### Calculated band gaps for crystals that contain germanium

Calculated band gaps are given for 14 crystals that contain germanium. The calculations were done with optB88-vdW in SIESTA 5.4.2. The crystal structures were relaxed beforehand with rev-vdW-DF2. This is a different method. The column of mean atomic mass comes from the formula, not from the calculations.

| crystal | mean atomic mass (u) | band gap (eV) |
|---|---|---|
| Sc2Ge2Se5 (P-3m1) | 70 | 0.958 |
| Ge2SeS (P2_1/m) | 64 | 0.971 |
| GeBiSbTe4 (R3m) | 131 | 0.361 |
| Sc2Ge2Te5 (P-3m1) | 97 | 0.684 |
| Ge2PbC (P3m1) | 91 | 0.000 |
| Sc2GeTe3Se (R3m) | 89 | 0.000 |
| GaGeSbTe4 (R3m) | 111 | 0.000 |
| Ge4Se3S (Pmc2_1) | 70 | 0.839 |
| ScGe2SbS5 (P3m1) | 52 | 0.821 |
| Ge2Sb2Se5 (P-3m1) | 87 | 0.000 |
| GeSnSeS (P2_1/m) | 76 | 0.655 |
| GeSe (R3m) | 76 | 0.576 |
| Ge4Te3S (Pm) | 88 | 0.325 |
| ScGe2SbSe5 (P3m1) | 79 | 0.695 |

Crystals with a higher mean atomic mass mostly have a smaller band gap. This is a tendency, not a strict rule. One exception is Sc2Ge2Te5 compared with Ge2Sb2Se5: Sc2Ge2Te5 has the higher mean atomic mass of the two (97 u against 87 u), yet its band gap is larger (0.684 eV against 0.000 eV). The crystals that contain sulfur number 5. A mean band gap of 0.722 eV is found for them, against 0.364 eV for the rest.

Calculations of this kind do not show whether all of these crystals can be made. Some of them exist only on paper.